# A table of band gaps for crystals that contain lithium

For 15 crystals that contain lithium, the band gaps were calculated with LDA in ABINIT, and the results are collected below. The crystal structures had been relaxed beforehand with a different method, PBEsol. The mean atomic mass needs no calculation of the crystal, since it follows from the formula alone.

| crystal | band gap (eV) | mean atomic mass (u) |
|---|---|---|
| LiI (rock salt) | 4.23 | 66.92 |
| LiTaO3 (R3c) | 3.70 | 47.18 |
| Li7SbO6 (R3) | 3.67 | 19.02 |
| LiNO3 (R-3c) | 2.95 | 13.79 |
| Li8PbO6 (R-3) | 2.50 | 23.91 |
| LiTaO3 (P4/mbm) | 2.36 | 47.18 |
| LiAsO3 (R-3c) | 2.33 | 25.97 |
| LiAlO2 (R3m) | 2.02 | 16.48 |
| LiNbO2 (P6_3/mmc) | 1.64 | 32.96 |
| Na2LiRh3O6 (C2/m) | 1.17 | 38.14 |
| Li8WO6 (R-3) | 0.00 | 22.36 |
| LiInGe (half-Heusler) | 0.00 | 64.80 |
| Li6BiN (P-6m2) | 0.00 | 33.08 |
| Li6SbN (P-6m2) | 0.00 | 22.18 |
| LiIn2Pd (Heusler) | 0.00 | 85.75 |

Averaged over the 10 crystals that contain oxygen, the band gap comes to 2.23 eV. For the remaining crystals the mean is 0.85 eV. For these crystals, there is no evident connection between the band gap and the mean atomic mass.